### Table of maximum atomic spin moment and volume per atom for crystals of space group Cmce

We ran PBE calculations in VASP 6.6.1 for 9 crystals of space group Cmce. The table shows the resulting maximum atomic spin moment and volume per atom. The mean atomic mass is taken from the formula. It is not a result of the calculations.

| crystal | mean atomic mass (u) | max. spin moment of an atom (μB) | volume per atom (Å³) |
|---|---|---|---|
| Ba3CrSb2As | 112 | 3.03 | 37.0 |
| Mn2AlSn2 | 75 | 2.51 | 17.2 |
| BaV4P4 | 52 | 1.77 | 17.9 |
| La2CoOs2 | 143 | 1.02 | 21.8 |
| La2Co3 | 91 | 0.91 | 19.2 |
| Zr2Fe2NiSi4 | 52 | 0.74 | 13.8 |
| CoSn2Pb | 126 | 0.00 | 22.4 |
| VGa2NiMo | 69 | 0.00 | 14.5 |
| FeCoSi4 | 38 | 0.00 | 12.7 |

Crystals with a higher mean atomic mass tend to have a larger volume per atom as well. Take La2CoOs2 and Ba3CrSb2As. The mean atomic mass of La2CoOs2 is higher (143 u vs. 112 u), but its volume per atom is smaller (21.8 Å³ vs. 37.0 Å³). This goes against the trend. The volume per atom is largest for Ba3CrSb2As (37.0 Å³) and smallest for FeCoSi4 (12.7 Å³).